**Crystals that contain indium: minimum direct gap and density**

Calculated with r2SCAN+SOC in the unnamed code: minimum direct gap and density of 11 crystals that contain indium. Mean atomic mass is a property of the formula, not a result of these runs.

```
crystal            minimum direct gap (eV)  mean atomic mass (u)  density (g/cm³)
InAgSe2 (I-42d)                        0.4                    95             5.63
Al5InP6 (C222)                         2.0                    36             2.83
InCuTe2 (I-42d)                        0.2                   108             5.93
In2CuAgS4 (I-4)                        0.4                    66             4.82
AlIn3N4 (Pm)                           0.7                    53             6.27
Al2In2P3N (Pmm2)                       0.6                    49             4.06
AgInTe2 (I-42d)                        0.4                   119             5.82
Ga3InN4 (P3m1)                         1.1                    48             6.37
In2AgAuS4 (I-4)                        0.2                    83             5.66
Al3Ga2InN6 (P3m1)                      1.8                    35             5.03
In2O3 (R3m)                            1.5                    56             6.87
```

Mean minimum direct gap: 0.4 eV for the 4 crystals that contain silver, 1.1 eV for the others. Mostly, the minimum direct gap is smaller in crystals whose mean atomic mass is higher. AgInTe2 and In2AgAuS4 go against this. AgInTe2 has the higher mean atomic mass (119 u against 83 u), yet its minimum direct gap is larger: 0.4 eV against 0.2 eV. The same break shows for In2O3 against Al2In2P3N. With the higher mean atomic mass, 56 u against 49 u, In2O3 still has a minimum direct gap that is larger, 1.5 eV against 0.6 eV.